MACE 0.3.16 was used with MACE-MPA-0 to calculate formation energy, Young's modulus and bulk modulus. The calculations cover 8 crystals that contain magnesium. The table below gives the results.

```
crystal                    formation energy (eV/atom)  Young's modulus (GPa)  bulk modulus (GPa)
MgScAu6 (P-6m2)                                 −0.49                  82.70                 111
Na4Mg4SbP3 (Cm)                                 −0.41                  35.29                  26
Mg12Co5Ni (C222)                                 0.00                  65.91                  63
Mg2AgAu (P4/mmm)                                −0.44                  67.62                  66
Mg5TeSeS3 (Imm2)                                −1.26                  45.29                  48
MgZnPb2Sb4 (I-4)                                 0.03                  24.89                  41
Mg4Si2GeSnN8 (P1)                               −0.86                 202.87                 145
MgTaO3 (cubic perovskite)                       −2.39                 138.59                 206
```

The bulk modulus and the formation energy mostly move in opposite directions. Where the bulk modulus is higher, the formation energy is usually lower. Compare MgScAu6 with Mg5TeSeS3. The bulk modulus is 111 GPa for MgScAu6 and 48 GPa for Mg5TeSeS3, so it is higher for MgScAu6. The formation energy is −0.49 eV/atom for MgScAu6 and −1.26 eV/atom for Mg5TeSeS3, which is higher for MgScAu6.

Calculations of this kind do not establish that a crystal can be made. Some of the crystals here exist only on paper.